For 10 crystals that contain gallium, the band gaps were calculated with SCAN using GPAW, and the results are collected in the table below. All structures were first relaxed with HSE06 and then used unchanged in the calculations. Note on the mean atomic mass: it follows from the composition and is not an output of the calculations.

```
crystal     structure  band gap (eV)  mean atomic mass (u)
AlGaAg2O4       P-3m1            1.4                  47.1
GaInS2            R3m            0.8                  62.2
GaCuTe2         I-42d            0.5                  97.1
GaBN2           P-4m2            3.7                  27.1
AlGaCu2Te4        I-4            0.9                  91.8
AlGaTeS2         P4_3            2.7                  57.7
AlGaCu2Te4         Pc            0.7                  91.8
AlGaAg2O4       P-6m2            1.3                  47.1
Ga2TeSe2           P1            1.5                  85.0
Ga2Ru            Fddd            0.3                  80.2
```

On the whole, the band gap tends to fall as the mean atomic mass rises. AlGaCu2Te4 (I-4) and Ga2Ru go against this tendency. AlGaCu2Te4 (I-4) has the higher mean atomic mass (91.8 u against 80.2 u), yet its band gap is larger (0.9 eV against 0.3 eV).

It should be borne in mind that calculations of this kind leave open whether each crystal can be made, as some exist only on paper.